The values of mean nearest-neighbour distance, elastic constant C44 and elastic constant C13 in this table are calculated, not measured. They come from SevenNet-0+D3(BJ) runs in SevenNet for 16 crystals that contain aluminium. Unlike the other columns, the mean atomic mass follows directly from the formula.

| crystal | structure | mean nearest-neighbour distance (Å) | mean atomic mass (u) | C44 (GPa) | C13 (GPa) |
|---|---|---|---|---|---|
| AlN | wurtzite | 1.89 | 20.49 | 99 | 116 |
| ScAl6InN8 | R-3m | 2.06 | 27.11 | 141 | 82 |
| VCr2AlO6 | R3 | 1.94 | 27.79 | 63 | 158 |
| YScAl2O6 | P-3m1 | 1.92 | 28.38 | 129 | 145 |
| YAl2GaN4 | P-42m | 1.98 | 33.58 | 72 | 140 |
| Y2AlGaO6 | R3 | 1.98 | 37.05 | 78 | 81 |
| AlGaWO6 | P-42_1m | 1.92 | 41.84 | 93 | 145 |
| LaYAlGaO6 | R3 | 2.00 | 42.05 | 45 | 88 |
| AlGaIn2O6 | R-3 | 1.97 | 42.23 | 67 | 74 |
| AlIn3O6 | R3 | 2.01 | 46.74 | 63 | 109 |
| La2YAlO6 | R-3 | 2.06 | 48.97 | 40 | 81 |
| Lu2AlGaO6 | R3 | 2.00 | 54.26 | 80 | 128 |
| Al4Te2SeS | P3m1 | 2.50 | 59.27 | 9 | 20 |
| GaAlAs2 | R3m | 2.45 | 61.64 | 27 | 44 |
| Al2SbAs | P-4m2 | 2.52 | 62.66 | 28 | 53 |
| Al2BiAs | P-4m2 | 2.53 | 84.47 | 22 | 50 |

The elastic constant C13 is highest for VCr2AlO6, with 158 GPa. It is lowest for Al4Te2SeS, with 20 GPa. Where the mean nearest-neighbour distance is larger, the elastic constant C13 is mostly lower. AlIn3O6 and AlGaIn2O6 do not fit the tendency. The mean nearest-neighbour distance is 2.01 Å for AlIn3O6 and 1.97 Å for AlGaIn2O6. The elastic constant C13 is 109 GPa for AlIn3O6 and 74 GPa for AlGaIn2O6, so the elastic constant C13 of AlIn3O6 is higher. Likewise, VCr2AlO6 has a larger mean nearest-neighbour distance than AlN, at 1.94 Å compared with 1.89 Å. Its elastic constant C13 of 158 GPa is nevertheless higher than the 116 GPa of AlN. The 3 crystals that contain arsenic have a mean elastic constant C13 of 49 GPa. The others have a mean of 105 GPa.